The net spin moment per atom and volume per atom of 10 crystals of space group Cmmm that contain iron were obtained from PBEsol calculations run in VASP 6.6.1, and the results are tabulated here. The mean atomic mass was obtained from the formula of each crystal, not from the calculations.

```
crystal      net moment per atom (μB)  volume per atom (Å³)  mean atomic mass (u)
TaFe                             0.00                  14.1                118.40
NbFe                             0.76                  14.1                 74.38
MnFePdPt                         1.80                  13.8                103.07
Fe2Ni2Pt3Rh                      1.19                  13.0                114.65
Fe4Co2NiPt                       1.80                  11.5                 74.38
VFe                              0.00                  11.5                 53.39
Fe2Ni5Pt                         1.17                  11.3                 75.03
Fe2Ni9Pd                         0.95                  10.9                 62.20
MnFeCo                           1.78                  10.8                 56.57
AlFe2B2                          0.47                   8.9                 32.06
```

The net spin moment per atom and the mean atomic mass appeared unrelated across the table. The 4 crystals that contain platinum had a mean net spin moment per atom of 1.49 μB, the others one of 0.66 μB. Calculations of this kind did not show whether all of these crystals can be made, and some of them exist only on paper.